This page collects 7 crystals that contain silicon together with their densities of states near the Fermi level, which we calculated with vdW-DF-cx using Quantum ESPRESSO. Before these calculations, all structures were relaxed with PBE. While the other values are calculated, the mean atomic mass is read off from the composition given by the formula.

```
crystal    structure  mean atomic mass (u)  DOS within 0.2 eV of the Fermi level (states/eV per atom)
ZrVSi2        Pmc2_1                    50                                                       0.67
BaHfInSi2       Cmmm                    97                                                       0.39
TaSi2         P6_422                    79                                                       0.36
ZrTiSi2       Pmc2_1                    49                                                       0.30
ZnSiSb2         P3m1                    84                                                       0.30
CoNi3Si4          Pm                    43                                                       0.29
WMoSi2Ge2       P4mm                    80                                                       0.16
```

No clear trend links the density of states near the Fermi level to the mean atomic mass in the data shown here. Looking at the density of states near the Fermi level, the values span from 0.16 states/eV per atom for WMoSi2Ge2 to 0.67 states/eV per atom for ZrVSi2.